**Volume per atom and density, crystals that contain oxygen**

Calculated with LDA in VASP: volume per atom and density for 9 crystals that contain oxygen. Mean atomic mass is not a calculated result. It follows from the formula.

| crystal | structure | mean atomic mass (u) | volume per atom (Å³) | density (g/cm³) |
|---|---|---|---|---|
| NaGeO3 | cubic perovskite | 28.7 | 10.1 | 4.7 |
| CuO | wurtzite | 39.8 | 10.6 | 6.2 |
| ZnWO4 | P2/c | 52.2 | 10.6 | 8.2 |
| CaTiO3 | cubic perovskite | 27.2 | 11.0 | 4.1 |
| SrNbO3 | cubic perovskite | 45.7 | 12.7 | 6.0 |
| SmO | CsCl type | 83.2 | 13.2 | 10.5 |
| ZrP2O7 | Pa-3 | 26.5 | 14.8 | 3.0 |
| ScClO | P4/nmm | 32.1 | 15.0 | 3.6 |
| SiO2 | Fd-3m | 20.0 | 16.8 | 2.0 |

- Density tends to be higher where mean atomic mass is higher.
- One exception: the mean atomic mass of SrNbO3 is higher than that of CuO, 45.7 u against 39.8 u, yet its density, 6.0 g/cm³, is lower than 6.2 g/cm³.
- SrNbO3 has the heavier atoms but is less dense than CuO, because its atoms take up more room (12.7 Å³ per atom against 10.6 Å³).
- The highest density belongs to SmO (10.5 g/cm³), the lowest density to SiO2 (2.0 g/cm³).